# Table of elastic constant C12, shear modulus, transverse speed of sound and volume per atom for crystals of three elements

This entry collects elastic constant C12, shear modulus, transverse speed of sound and volume per atom of 6 crystals of three elements, each obtained with r2SCAN+rVV10 in the unnamed plane-wave code.

| crystal | structure | C12 (GPa) | shear modulus (GPa) | transverse speed of sound (km/s) | volume per atom (Å³) |
|---|---|---|---|---|---|
| ScInO3 | R-3 | 164.3 | 78 | 3.70 | 12.1 |
| Al3NiPt | P3m1 | 101.4 | 89 | 3.44 | 14.7 |
| Lu2Hf2O7 | Fd-3m | 112.7 | 104 | 3.25 | 12.5 |
| AlRu2Mo | Heusler | 218.3 | 101 | 3.24 | 13.9 |
| ZrZnF6 | Fm-3m | 39.3 | 34 | 3.12 | 16.2 |
| Ca4Sb2O | I4/mmm | 26.3 | 38 | 3.10 | 25.2 |

In general, the volume per atom is smaller where the elastic constant C12 is higher. Compare AlRu2Mo with ScInO3: the elastic constant C12 is 218.3 GPa against 164.3 GPa, while the volume per atom is 13.9 Å³ against 12.1 Å³, so the volume per atom of AlRu2Mo is larger despite its higher elastic constant C12. The volumes per atom span 12.1 Å³ (ScInO3) to 25.2 Å³ (Ca4Sb2O).